## Maximum shift of a host atom and outward shift of the neighbours of nickel vacancies

Here are maximum shift of a host atom and outward shift of the neighbours for 11 nickel vacancies. All values come from EAM calculations run in LAMMPS.

```
crystal   crystal structure                                      defect  max. shift of a host atom (Å)  mean outward shift of neighbours (Å)
NiAu                   R-3m                Ni vacancy, cell of 31 atoms                           0.08                                  0.01
ZrNi3              P6_3/mmc                Ni vacancy, cell of 23 atoms                           0.44                                 -0.01
FeNi                   R-3m                Ni vacancy, cell of 31 atoms                           0.02                                 -0.02
CoNiPt                 P3m1                Ni vacancy, cell of 26 atoms                           0.06                                 -0.02
NiCu                   R-3m                Ni vacancy, cell of 31 atoms                           0.04                                 -0.03
CoNi3                I4/mmm  Ni vacancy (site 2 of 2), cell of 31 atoms                           0.03                                 -0.03
CoNiCu                 P3m1                Ni vacancy, cell of 26 atoms                           0.05                                 -0.03
Fe3CoNi8               Cmmm  Ni vacancy (site 1 of 3), cell of 23 atoms                           0.06                                 -0.03
Fe7Ni                  Cmmm                Ni vacancy, cell of 31 atoms                           0.09                                 -0.05
Al3CoNi2              P-3m1                Ni vacancy, cell of 35 atoms                           0.10                                 -0.06
ZrNi2           cubic Laves                Ni vacancy, cell of 23 atoms                           0.10                                 -0.09
```

The Ni vacancy in NiAu comes out with the largest outward shift of the neighbours, 0.01 Å. The smallest outward shift of the neighbours belongs to the Ni vacancy in ZrNi2, at -0.09 Å. Knowing the outward shift of the neighbours here doesn't tell you much about the maximum shift of a host atom.